## Calculated minimum direct gaps for crystals that contain sulfur

Below are minimum direct gaps of 16 crystals that contain sulfur. We calculated them with Quantum ESPRESSO 7.5 at the rSCAN level. The geometries come from an earlier relaxation with PBEsol. The mean atomic mass is not a calculated result. It follows from the formula.

| crystal | mean atomic mass (u) | minimum direct gap (eV) |
|---|---|---|
| KS (P6_3/mmc) | 35.58 | 1.9 |
| CdZnS2 (R3m) | 60.48 | 1.8 |
| Zn4CdS5 (I-4m2) | 53.42 | 2.3 |
| NaS (P6_3/mmc) | 27.52 | 1.6 |
| LiS (P6_3/mmc) | 19.50 | 1.4 |
| Na3LiZn2S4 (Imm2) | 33.49 | 2.1 |
| CdZnS2 (P-4m2) | 60.48 | 1.9 |
| Mg4CdS5 (I-4m2) | 36.99 | 3.2 |
| MgZn2CdS4 (Pm) | 49.46 | 2.5 |
| ZnS (zinc blende) | 48.72 | 2.7 |
| NaLiS2 (P3m1) | 23.51 | 1.5 |
| CdS (zinc blende) | 72.23 | 1.4 |
| Ba2CaWS6 (I4/m) | 69.09 | 0.5 |
| CdS (wurtzite) | 72.23 | 1.5 |
| ZrS2 (P4_2/nmc) | 51.78 | 1.2 |
| YNbSN2 (P-6m2) | 48.38 | 0.7 |

Of all entries, Mg4CdS5 has the largest minimum direct gap, 3.2 eV. Ba2CaWS6 has the smallest one, 0.5 eV. We see no clear pattern between minimum direct gap and mean atomic mass in this set.

Averaged over the 6 crystals that contain zinc, the minimum direct gap is 2.2 eV. For the rest it is 1.5 eV. In the series LiS 1.4 eV, NaS 1.6 eV, KS 1.9 eV, each heavier element gives a larger value of minimum direct gap.